For 13 crystals that contain tin, the elastic constant C44 and shear modulus were calculated with LDA in the unnamed code. The values are collected in the following table.

| crystal | structure | C44 (GPa) | shear modulus (GPa) |
|---|---|---|---|
| Zn6SnO8 | Fm-3m | 82 | 65.2 |
| MoSn2 | P6_222 | 78 | 83.5 |
| MgSnO3 | R-3 | 78 | 83.6 |
| CaSn2PbO6 | P4/mmm | 74 | 90.6 |
| Si3Sn | P-4m2 | 58 | 47.7 |
| SnTe | R3m | 54 | 32.8 |
| MgSnN2 | R3m | 46 | 57.7 |
| Si11Sn | R3 | 45 | 57.4 |
| Mg8SiGe2Sn | I4/mmm | 44 | 42.6 |
| GeSn | zinc blende | 41 | 32.7 |
| Mg2Sn | antifluorite | 34 | 30.8 |
| Sn2SeS3 | R-3m | 26 | 27.0 |
| TiSnS4 | I-4 | 17 | 12.6 |

The shear modulus ranges from 12.6 GPa for TiSnS4 to 90.6 GPa for CaSn2PbO6. A crystal with a higher shear modulus usually also has a higher elastic constant C44, with some exceptions.

CaSn2PbO6 and Zn6SnO8 run against this tendency. CaSn2PbO6 has the higher shear modulus of the two (90.6 GPa and 65.2 GPa), while its elastic constant C44 is lower (74 GPa and 82 GPa). Likewise, MgSnN2 has a higher shear modulus than Si3Sn (57.7 GPa versus 47.7 GPa), while its elastic constant C44 is lower, at 46 GPa against 58 GPa. The mean shear modulus is 79.8 GPa among the 3 crystals that contain oxygen and 42.5 GPa among the others.